### Films that contain titanium, work function, density of states near the Fermi level and mean nearest-neighbour distance

This table lists the work function, density of states near the Fermi level and mean nearest-neighbour distance of 13 films that contain titanium, which I calculated with PBEsol in the unnamed code.

<table>
<tr><th>crystal</th><th>crystal structure</th><th>film</th><th>work function (eV)</th><th>DOS within 0.2 eV of the Fermi level (states/eV per atom)</th><th>mean nearest-neighbour distance (Å)</th></tr>
<tr><td>Ti2BC(100)</td><td>–</td><td>9 Å, Ti at the surface</td><td>3.201</td><td>0.352</td><td>2.0004</td></tr>
<tr><td>HfTi3B2C2(100)</td><td>–</td><td>9 Å, Hf at the surface</td><td>3.271</td><td>0.373</td><td>2.0159</td></tr>
<tr><td>Ti3CrN4(010)</td><td>C2/m</td><td>5.9 Å</td><td>3.697</td><td>0.473</td><td>1.9661</td></tr>
<tr><td>Hf4TiN5(110)</td><td>I4/mmm</td><td>4.5 Å</td><td>2.849</td><td>0.477</td><td>2.1669</td></tr>
<tr><td>TiO(100)</td><td>C2/m</td><td>14.1 Å</td><td>2.710</td><td>0.478</td><td>1.9701</td></tr>
<tr><td>TiWO4(100)</td><td>Cmmm</td><td>13.3 Å</td><td>4.804</td><td>0.492</td><td>1.9092</td></tr>
<tr><td>Ti2Al7Cu9(100)</td><td>–</td><td>9 Å, Ti at the surface</td><td>3.736</td><td>0.531</td><td>2.4671</td></tr>
<tr><td>Ti2FeCo(110)</td><td>–</td><td>8 Å, Co at the surface</td><td>4.431</td><td>0.534</td><td>2.4540</td></tr>
<tr><td>TiAu4(101)</td><td>I4/m</td><td>13.5 Å</td><td>5.147</td><td>0.536</td><td>2.7446</td></tr>
<tr><td>TiAlRu2(110)</td><td>Heusler</td><td>17.0 Å</td><td>4.706</td><td>0.754</td><td>2.5660</td></tr>
<tr><td>TiNbAlC(11-20)</td><td>P-6m2</td><td>4.6 Å</td><td>3.773</td><td>0.760</td><td>2.2203</td></tr>
<tr><td>Ti2SeS(11-20)</td><td>P-6m2</td><td>8.2 Å</td><td>3.787</td><td>0.882</td><td>2.4016</td></tr>
<tr><td>Ti10Ta5Bi3As2(110)</td><td>–</td><td>12 Å, As at the surface</td><td>4.167</td><td>0.882</td><td>2.7612</td></tr>
</table>

Crystals with a higher density of states near the Fermi level mostly have a larger mean nearest-neighbour distance as well. Compare TiWO4(100) with HfTi3B2C2(100). With 0.492 states/eV per atom against 0.373 states/eV per atom, TiWO4(100) has a higher density of states near the Fermi level, yet its mean nearest-neighbour distance of 1.9092 Å is smaller than the 2.0159 Å of HfTi3B2C2(100).